Crystals of space group P6_3/m: calculated elastic constant C44, density and elastic constant C11

This table summarises the elastic constant C44, density and elastic constant C11 of 11 crystals of space group P6_3/m. Each value comes from a PET-OMat-S calculation run in UPET 0.3.1.

\begin{tabular}{lrrr}
\hline
crystal & C44 (GPa) & density (g/cm³) & C11 (GPa) \\
\hline
Si3N4 & 95.12 & 3.13 & 399.9 \\
Sr3GaN3 & 38.34 & 4.53 & 106.6 \\
Sr3AlN3 & 36.56 & 4.02 & 93.7 \\
Si3P4 & 33.90 & 2.27 & 113.7 \\
Si3As4 & 22.88 & 3.57 & 68.7 \\
Sn3P4 & 15.09 & 3.80 & 53.9 \\
Ge3Sb4 & 12.22 & 4.91 & 31.8 \\
TlFe3S3 & 9.67 & 5.80 & 19.0 \\
Sn3As4 & 8.64 & 4.67 & 38.5 \\
TlFe3Se3 & 8.51 & 6.62 & 32.0 \\
Sn3Sb4 & 8.41 & 5.14 & 15.7 \\
\hline
\end{tabular}

Of the crystals listed, TlFe3Se3 has the highest density (6.62 g/cm³) and Si3P4 the lowest (2.27 g/cm³). Sorting the table by density shows the elastic constant C11 generally decreasing, with some exceptions. For Sr3GaN3 and Si3As4 the pattern is reversed: Sr3GaN3 has the higher density (4.53 g/cm³ vs 3.57 g/cm³) but the higher elastic constant C11 (106.6 GPa vs 68.7 GPa). For the 3 entries that contain silicon, the mean density comes to 2.99 g/cm³. For all other entries it is 4.94 g/cm³. In the series Sn3P4 3.80 g/cm³, Sn3As4 4.67 g/cm³, Sn3Sb4 5.14 g/cm³, where only one element changes down a group, the density rises at every step.